Listed below are 11 point defects in crystals that contain platinum with their distance to the site's neighbours and change in volume per atom. These are calculated values, obtained with rev-vdW-DF2 in VASP 6.6.1.

| crystal | crystal structure | defect | mean distance to neighbours (Å) | change in volume (%) |
|---|---|---|---|---|
| PtSeS | P3m1 | 16.7% Sb | 2.643 | 0.900 |
| HfPtTeSe3 | Pm | 8.33% I | 2.826 | 2.034 |
| PtSe2 | CdI2 type | 8.33% P | 2.407 | -1.938 |
| PtPBr | P3m1 | C-doped, cell of 27 atoms | 1.979 | -4.569 |
| PtSn2Se5S | P3m1 | I-doped, cell of 36 atoms | 2.753 | 2.105 |
| PdPtSe3S | P2_1 | Cl-doped, cell of 24 atoms | 2.617 | -3.033 |
| ZrPtTe2S2 | Pm | Se-doped, cell of 24 atoms | 2.568 | -1.415 |
| ZrPt2Se6 | P-3m1 | P-doped, cell of 36 atoms | 2.417 | -1.044 |
| Pt2Se3S | Pm | Sb-doped, cell of 24 atoms | 2.698 | 3.356 |
| PtSn2S6 | C2/m | Cl-doped, cell of 27 atoms | 2.703 | 0.428 |
| TiPtS4 | P-3m1 | Fe-doped, cell of 24 atoms | 2.349 | -2.662 |

There is a general tendency for the distance to the site's neighbours to be larger where the change in volume per atom is larger. For PtSe2 with 8.33% P and Cl-doped PdPtSe3S the tendency is reversed. The change in volume per atom is -1.938 % for PtSe2 with 8.33% P and -3.033 % for Cl-doped PdPtSe3S, while the distance to the site's neighbours is 2.407 Å and 2.617 Å, so that the distance to the site's neighbours of PtSe2 with 8.33% P is smaller despite its larger change in volume per atom.